The table lists 6 crystals that contain tin with their band gap, density and mean nearest-neighbour distance, calculated with revPBE+D3(BJ) in CP2K. Mean atomic masses are taken from the formulas, not from the calculations.

| crystal | structure | band gap (eV) | mean atomic mass (u) | density (g/cm³) | mean nearest-neighbour distance (Å) |
|---|---|---|---|---|---|
| SnSiO4 | P2 | 2.622 | 35.1 | 4.1 | 1.721 |
| Sn3N4 | Fd-3m | 0.471 | 58.9 | 7.3 | 2.132 |
| SnPbO2 | P4/nmm | 0.413 | 89.5 | 7.9 | 2.296 |
| GeSnS2O2 | Cmmm | 0.000 | 47.9 | 5.1 | 2.127 |
| Si3Ge2SnC2 | P3m1 | 0.000 | 46.5 | 4.6 | 2.061 |
| GeSn3C2 | P3m1 | 0.000 | 75.5 | 6.3 | 2.271 |

SnPbO2 has the highest density (7.9 g/cm³) and SnSiO4 the lowest density (4.1 g/cm³). Where the density is higher, the mean nearest-neighbour distance is mostly larger too. Sn3N4 and GeSn3C2 run against this. Sn3N4 has the higher density (7.3 g/cm³ against 6.3 g/cm³), but its mean nearest-neighbour distance, 2.132 Å, is smaller than the 2.271 Å of GeSn3C2.